This table lists the surface energy, work function and density of states near the Fermi level of 8 films with (100) faces. All values were calculated with PBE in SIESTA 5.4.2.

\begin{tabular}{lrrrrr}
\hline
crystal & crystal structure & film & surface energy (J/m²) & work function (eV) & DOS within 0.2 eV of the Fermi level (states/eV per atom) \\
\hline
WMo(100) & Cmmm & 6.3 Å & 3.77 & 3.34 & 1.2 \\
HfCo2Si2(100) & I4/mmm & 3.7 Å & 2.46 & 4.46 & 0.9 \\
NbWSi4(100) & C2/m & 12.1 Å & 2.17 & 4.18 & 0.5 \\
WMoSi2Ge2(100) & C2/m & 8.1 Å & 1.82 & 4.37 & 0.7 \\
TiAg(100) & P4/nmm & 10.2 Å & 1.74 & 3.23 & 0.8 \\
CsFeMoP2(100) & I-4m2 & 7.9 Å & 1.00 & 3.08 & 0.6 \\
CuAu3Sn4(100) & C2/m & 11.0 Å & 0.91 & 4.25 & 0.5 \\
PdSe2(100) & Pa-3 & 9.3 Å & 0.23 & 4.91 & 0.4 \\
\hline
\end{tabular}

Across the table, a higher density of states near the Fermi level tends to go with a higher surface energy. TiAg(100) and NbWSi4(100) go against this tendency. TiAg(100) has the higher density of states near the Fermi level of the two (0.8 states/eV per atom against 0.5 states/eV per atom), yet its surface energy (1.74 J/m²) is lower than that of NbWSi4(100) (2.17 J/m²).